**Crystals of space group C2/m: calculated bulk modulus, shear modulus and longitudinal speed of sound**

We calculate the bulk modulus, shear modulus and longitudinal speed of sound of 10 crystals of space group C2/m with PET-OMat-S in UPET 0.3.1, and the table below gives the results. The column of mean atomic masses needs no calculation, since the formula fixes it.

| crystal | mean atomic mass (u) | bulk modulus (GPa) | shear modulus (GPa) | longitudinal speed of sound (km/s) |
|---|---|---|---|---|
| Ca2VPtO6 | 42 | 152.12 | 75 | 6.4 |
| TaV2CrC4 | 48 | 250.89 | 164 | 7.5 |
| CoAgAu2 | 140 | 119.40 | 25 | 3.3 |
| Ge5TeSe4 | 81 | 47.64 | 31 | 4.0 |
| AlGaSe3 | 67 | 54.73 | 29 | 4.4 |
| ZrHf2C2N | 81 | 237.69 | 171 | 6.6 |
| Ti5CN4 | 31 | 266.55 | 169 | 9.7 |
| ScIn7N8 | 60 | 153.18 | 91 | 5.9 |
| Ti5C2N3 | 31 | 247.50 | 183 | 9.8 |
| MnCoPd2 | 82 | 139.11 | 59 | 4.8 |

Sorting the rows by longitudinal speed of sound shows that the shear modulus mostly grows along with it, so a higher longitudinal speed of sound tends to mean a higher shear modulus. Ca2VPtO6 and ScIn7N8 go against this tendency: Ca2VPtO6 has the higher longitudinal speed of sound (6.4 km/s against 5.9 km/s), yet its shear modulus is lower, 75 GPa against 91 GPa. The longitudinal speed of sound is highest for Ti5C2N3, at 9.8 km/s, and lowest for CoAgAu2, at 3.3 km/s.

These calculations leave open whether every crystal here can be made. Some of them exist only on paper.